Density of states near the Fermi level and Fermi velocity for a set of crystals that contain lithium

The density of states near the Fermi level and Fermi velocity of 8 crystals that contain lithium were calculated with GPAW 26.7.0 at the r2SCAN level and are collected in the table. Relaxation of the structures had been done with PBE ahead of these runs. The mean atomic mass follows from the formula alone and needs no calculation.

```
crystal	structure	DOS within 0.2 eV of the Fermi level (states/eV per atom)	mean atomic mass (u)	mean Fermi velocity (×10⁵ m/s)
LiTlPd2	I4/mmm	0.243	106.0	10.110
Li2AgSn	F-43m	0.264	60.1	10.212
LiZn2Tl	I4/mmm	0.304	85.5	11.584
Li2AlPd	F-43m	0.354	36.8	8.872
LiIn2Ru	Heusler	0.493	84.4	6.566
LiHfGa	P-6m2	0.495	85.1	3.970
LiTlRu2	I4/mmm	0.645	103.4	5.165
LiInAsCl	P-6m2	1.061	58.0	2.292
```

The Fermi velocity generally runs against the density of states near the Fermi level: where one is higher, the other is usually lower. One exception is LiZn2Tl, whose density of states near the Fermi level of 0.304 states/eV per atom is higher than the 0.243 states/eV per atom of LiTlPd2, whilst its Fermi velocity, 11.584 ×10⁵ m/s, is higher than 10.110 ×10⁵ m/s. Of these crystals, LiZn2Tl has the highest Fermi velocity, at 11.584 ×10⁵ m/s, whilst LiInAsCl has the lowest Fermi velocity, at 2.292 ×10⁵ m/s.